## Results on band gap and shear modulus for crystals that contain hydrogen

The following table gives calculated values for 9 crystals that contain hydrogen. The band gap and shear modulus were computed with PBEsol, and all runs were performed with VASP. With PBEsol, calculated band gaps usually fall below the measured values.

| crystal | structure | band gap (eV) | shear modulus (GPa) |
|---|---|---|---|
| AlFe3H | Pm-3m | 0.000 | 68.66 |
| Mg3SbH3 | Pm-3m | 1.349 | 25.44 |
| Ca3Ga3GeSn2H3 | R3 | 0.336 | 35.89 |
| Li4AsH | I4_1/a | 0.876 | 10.73 |
| Rb2PtH4 | I4/mmm | 2.484 | 7.08 |
| CsKNaAlH6 | F-43m | 2.141 | 20.74 |
| BaSrHN | Cm | 1.814 | 23.12 |
| KPH2SeO3 | Cm | 3.862 | 14.44 |
| NaHO | Pbcm | 3.397 | 19.72 |

The shear modulus ranges from 7.08 GPa for Rb2PtH4 to 68.66 GPa for AlFe3H. A larger band gap is, for the most part, accompanied by a lower shear modulus. This does not hold for CsKNaAlH6 and Li4AsH. The band gap is 2.141 eV for CsKNaAlH6 and 0.876 eV for Li4AsH, while the shear modulus is 20.74 GPa and 10.73 GPa, so the shear modulus of CsKNaAlH6 is higher.